# Longitudinal speed of sound and elastic constant C11 for a set of crystals that contain carbon

Listed below are the longitudinal speed of sound and elastic constant C11 of 14 crystals that contain carbon, as calculated in MACE with MACE-MPA-0.

| crystal | structure | longitudinal speed of sound (km/s) | C11 (GPa) |
|---|---|---|---|
| TaNb2WC4 | P4/mmm | 7.4 | 701.72 |
| ZrNbWC3 | P3m1 | 7.6 | 525.22 |
| ZrCrCN | P4/mmm | 8.0 | 469.41 |
| NbMnC2 | P6_3/mmc | 7.9 | 422.15 |
| V5CN4 | R-3m | 8.1 | 401.44 |
| Zr2CO | P4/mmm | 7.6 | 401.02 |
| Nb2RuC | P6_3/mmc | 6.0 | 340.94 |
| ZrTa2SiC2 | P-3m1 | 5.5 | 338.71 |
| Hf5B4C | R-3m | 5.3 | 305.50 |
| NbVSiC | R3m | 6.7 | 262.89 |
| In3Ni9C | P4/mmm | 5.2 | 247.67 |
| LaYCO | R3m | 6.0 | 222.11 |
| Mn6ZnHgCN | P4/mmm | 5.2 | 221.34 |
| Mn6Hg2CN | P4/mmm | 4.7 | 198.15 |

Among these crystals, the elastic constant C11 is highest for TaNb2WC4 (701.72 GPa) and lowest for Mn6Hg2CN (198.15 GPa). Crystals with a higher elastic constant C11 tend to have a higher longitudinal speed of sound as well, although the relation is not strict.

The tendency does not hold for TaNb2WC4 and V5CN4. The elastic constant C11 is 701.72 GPa for TaNb2WC4 and 401.44 GPa for V5CN4, but the longitudinal speed of sound of TaNb2WC4, 7.4 km/s, is lower than the 8.1 km/s of V5CN4. Another case of this kind concerns Hf5B4C and LaYCO. Of the two, Hf5B4C has the higher elastic constant C11, 305.50 GPa as opposed to 222.11 GPa, whereas its longitudinal speed of sound is lower: 5.3 km/s against 6.0 km/s for LaYCO. The mean elastic constant C11 is 450.58 GPa for the 5 crystals that contain niobium and 311.71 GPa for those that do not.